**Crystals of two elements: formation energy, elastic constant C13 and elastic constant C11**

The table below lists the formation energy, elastic constant C13 and elastic constant C11 of 12 crystals of two elements, all calculated with HSE06 in the unnamed plane-wave code.

| crystal | structure | formation energy (eV/atom) | C13 (GPa) | C11 (GPa) |
|---|---|---|---|---|
| CrNi4 | I4/m | 0.4477 | 216.6 | 334.4 |
| AlHg2 | I4/mmm | 0.1420 | 40.0 | 46.0 |
| CoGe2 | I4/mcm | 0.1034 | 90.2 | 321.5 |
| Ru3Ge | P6_3/mmc | 0.0994 | 215.3 | 330.6 |
| VMo7 | P4/mmm | -0.0637 | 165.3 | 441.0 |
| RuGe2 | I4/mcm | -0.2051 | 106.0 | 307.7 |
| Ir3Ge | I4/mcm | -0.2170 | 226.7 | 501.3 |
| Al3Co2 | P-3m1 | -0.2182 | 83.6 | 270.6 |
| V2Al | I4/mmm | -0.2767 | 102.6 | 286.9 |
| Al3Co | P6_3/mmc | -0.3060 | 43.5 | 257.4 |
| AlPd3 | I4/mcm | -0.8027 | 131.2 | 264.9 |
| ZnS | wurtzite | -0.9726 | 43.1 | 122.7 |

The elastic constant C13 spans the range from 40.0 GPa for AlHg2 to 226.7 GPa for Ir3Ge. A higher elastic constant C13 is usually found in the crystals with a higher elastic constant C11, although not in every case.

An example that breaks the trend is CoGe2, which has a higher elastic constant C11 than AlPd3 (321.5 GPa and 264.9 GPa) but an elastic constant C13 that is lower (90.2 GPa and 131.2 GPa). The 5 crystals that contain aluminium have a mean elastic constant C13 of 80.2 GPa, the others one of 151.9 GPa.